## Crystals of three elements: elastic constant C13, Debye temperature and density

For 7 crystals of three elements, we calculated the elastic constant C13, Debye temperature and density with MACE-MPA-0, using MACE. The results are collected in the table that follows.

```
crystal   structure  C13 (GPa)  elastic Debye temperature (K)  density (g/cm³)
CoNiPd         I4mm        152                         426.32              9.9
Zr2MoN3      I4/mmm        165                         538.51              7.6
Ba3Sc2O6     I4/mmm         59                         368.54              5.2
CoCuPt         I4mm        143                         340.66             13.4
TiAlN2        P-4m2        142                         663.67              3.8
SrCaSb       I4/mmm         17                         243.00              4.0
LaIn2Sn      P4/mmm         33                         214.83              7.3
```

- The highest elastic constant C13 belongs to Zr2MoN3 (165 GPa), while SrCaSb has the lowest (17 GPa).
- There is a general tendency in the table for a higher elastic constant C13 to go along with a higher Debye temperature.
- One exception is CoNiPd. Its elastic constant C13 of 152 GPa is higher than the 142 GPa of TiAlN2, but its Debye temperature, at 426.32 K, is lower than that of TiAlN2, at 663.67 K.
- Although CoCuPt and TiAlN2 share almost the same elastic constant C13, 143 GPa and 142 GPa, the Debye temperature of CoCuPt is 340.66 K and that of TiAlN2 is 663.67 K.